The following table reports calculated values of the Debye temperature, maximum zone-centre phonon frequency without LO shift and Poisson's ratio for 15 crystals of space group C2/c, obtained at the MACE-MPA-0 level in MACE 0.3.16. The mean atomic mass given in the table is not a calculated result but follows directly from the chemical formula.

\begin{tabular}{lrrrr}
\hline
crystal & mean atomic mass (u) & elastic Debye temperature (K) & max. phonon at Γ, no LO shift (cm⁻¹) & Poisson's ratio \\
\hline
Fe4B3 & 36.5 & 710.82 & 705.39 & 0.2440 \\
ZrSi2O6 & 27.0 & 543.49 & 1034.46 & 0.2582 \\
Zn3Sb2O8 & 43.7 & 271.42 & 744.95 & 0.2624 \\
Zn3As2O8 & 36.5 & 290.57 & 872.98 & 0.2712 \\
PtP2 & 85.7 & 408.78 & 460.77 & 0.2749 \\
Sr2ZnPd2 & 90.7 & 211.88 & 157.50 & 0.2900 \\
FeH2SeO5 & 24.1 & 344.11 & 3163.31 & 0.3153 \\
ScGaO3 & 32.5 & 453.77 & 742.38 & 0.3303 \\
AlCo2Cu & 52.1 & 414.47 & 369.59 & 0.3337 \\
NiPd3 & 94.5 & 313.64 & 228.39 & 0.3411 \\
LaNbSe4 & 91.3 & 172.44 & 222.59 & 0.3563 \\
Au2GeO2 & 99.7 & 171.95 & 407.33 & 0.3618 \\
CaAg2O2 & 57.6 & 184.70 & 494.36 & 0.3660 \\
Cs4SnO4 & 79.4 & 141.99 & 565.92 & 0.3663 \\
In2CuSn2 & 106.1 & 140.47 & 145.23 & 0.3897 \\
\hline
\end{tabular}

Taken together, the entries show the Poisson's ratio falling as the Debye temperature grows in most cases, so that a higher Debye temperature mostly goes with a lower Poisson's ratio. One pair that goes against it is ScGaO3 and Zn3Sb2O8. Although ScGaO3 has the higher Debye temperature, 453.77 K compared with 271.42 K, its Poisson's ratio of 0.3303 is higher than the 0.2624 of Zn3Sb2O8. At one end of the range of Debye temperatures stands Fe4B3 with 710.82 K, at the other In2CuSn2 with 140.47 K. With almost matching Debye temperatures of 408.78 K and 414.47 K, PtP2 and AlCo2Cu nonetheless differ distinctly in Poisson's ratio (0.2749 versus 0.3337).